The table below lists the outward shift of the neighbours, maximum shift of a host atom and defect formation energy of 16 point defects in crystals that contain platinum. All values were calculated with PBEsol using the unnamed plane-wave code.

```
crystal,crystal structure,defect,mean outward shift of neighbours (Å),max. shift of a host atom (Å),defect formation energy (eV)
Pd5PtSi3,Amm2,"Pd-on-Si antisite (next to 8 Pd and 1 Pt), cell of 36 atoms",0.13,0.22,2.921
Ni6Pt2Si3Ge,Pm,"Ni vacancy (site 1 of 6), cell of 23 atoms",-0.03,0.11,0.962
Pt2TeSe3,–,"Pt-on-Te antisite, sheet, cell of 24 atoms",-0.09,0.19,1.221
PtBi2,Pa-3,"Bi vacancy, cell of 23 atoms",-0.07,0.40,2.204
Ti2Pt2SiGe,R3m,"Si vacancy, cell of 23 atoms",0.07,0.08,4.295
Al2NiPt,I4/mmm,"Ni-on-Al antisite (site 2 of 2), cell of 32 atoms",-0.01,0.05,1.245
YPt2Si2,P4/nmm,"Pt-on-Si antisite (5-fold site), cell of 30 atoms",0.17,0.27,1.935
TiPtSi2,Pm,"Si-on-Pt antisite (next to 6 Si and 4 Ti), cell of 32 atoms",0.00,0.25,1.897
PdPt,P4/mmm,"Pt-on-Pd antisite, cell of 32 atoms",0.00,0.01,-0.055
Al4CuPt3,R3,"Al vacancy (next to 2 Cu and 5 Pt), cell of 31 atoms",-0.01,0.19,1.716
Ba4Ti2PtO10,Cmce,"O vacancy (next to 2 Ti), cell of 33 atoms",0.04,0.34,5.924
Pt5Rh3,I4/mmm,"Rh vacancy (next to 10 Pt and 2 Rh), cell of 31 atoms",-0.04,0.05,1.039
ThPt2Si2,P4/nmm,"Th-on-Pt antisite (4-fold site), cell of 30 atoms",0.29,0.30,4.080
PtBi,NiAs type,"Pt vacancy, cell of 47 atoms",-0.04,0.08,0.095
Mn2Ni3Pt3,P4mm,"Mn-on-Ni antisite (next to 4 Mn, 6 Ni and 2 Pt), cell of 32 atoms",0.00,0.03,0.584
Fe6CoPt,R-3m,"Fe-on-Pt antisite, cell of 32 atoms",-0.04,0.07,0.177
```

Crystals with a higher defect formation energy tend to have a larger maximum shift of a host atom as well. The tendency does not hold for the Si vacancy in Ti2Pt2SiGe and the Si-on-Pt antisite in TiPtSi2. Here the Si vacancy in Ti2Pt2SiGe has the higher defect formation energy (4.295 eV, against 1.897 eV for the Si-on-Pt antisite in TiPtSi2), but its maximum shift of a host atom, 0.08 Å, is smaller than the 0.25 Å found for the Si-on-Pt antisite in TiPtSi2. Averaged over the 3 crystals that contain nickel, the maximum shift of a host atom amounts to 0.06 Å. For the rest of the table the corresponding mean is 0.19 Å. The defects are neutral, and their energies refer to atoms exchanged with the pure elements.